# A table of volume per atom, Drude plasma energy, basal-plane product of resistivity and mean free path and Poisson's ratio for crystals that contain ruthenium

Below are 17 crystals that contain ruthenium with their volume per atom, Drude plasma energy, basal-plane product of resistivity and mean free path and Poisson's ratio, each calculated with PBEsol using VASP.

```
crystal            volume per atom (Å³)  Drude plasma energy (eV)  basal-plane product of resistivity and mean free path (×10⁻¹⁶ Ω m²)  Poisson's ratio
IrRu (WC type)                    13.70                      8.14                                                                  5.1            0.291
RuMo (WC type)                    14.31                      7.31                                                                  5.4            0.313
Al2Ru3Si (P-3m1)                  12.79                      6.01                                                                  7.9            0.278
CoRu2W (P4/mmm)                   13.05                      5.87                                                                  6.9            0.275
Ru2SiGe (P4/mmm)                  12.92                      5.87                                                                 14.2            0.324
Al3NiCuRu (P3m1)                  12.64                      5.34                                                                  9.4            0.360
NiRuGe2 (P4/mmm)                  13.05                      5.26                                                                 10.0            0.388
Al2CoRu (P4/mmm)                  12.30                      5.17                                                                  9.5            0.250
NiRuSi2 (P4/mmm)                  11.66                      5.09                                                                 10.8            0.348
HfPdRuSi2 (I-4m2)                 15.10                      4.92                                                                 16.2            0.309
TiNbRu2 (P4/mmm)                  14.73                      4.84                                                                  9.1            0.342
CoRuSi2 (P4/mmm)                  11.42                      4.48                                                                  9.9            0.343
ZrAl2Ru3 (P-3m1)                  14.46                      4.47                                                                 11.0            0.302
HfAl2Ru3 (P-3m1)                  14.31                      4.47                                                                 11.1            0.296
Nb3AlRu2 (P4/mmm)                 15.92                      4.35                                                                  8.2            0.329
Zr2AlRu3 (P-3m1)                  15.67                      4.27                                                                 19.6            0.304
LaRuC (P4/nmm)                    18.80                      3.54                                                                 13.0            0.268
```

Of all the crystals listed, NiRuGe2 has the highest Poisson's ratio (0.388) and Al2CoRu the lowest (0.250). Sorting the crystals by volume per atom does not put them in any recognizable order of Poisson's ratio. The volume per atom of Al2Ru3Si (12.79 Å³) is close to that of Al3NiCuRu (12.64 Å³), yet their Poisson's ratio differs clearly, at 0.278 and 0.360. Crystals that contain nickel, 3 in this table, average 0.365 in Poisson's ratio, while the others average 0.302.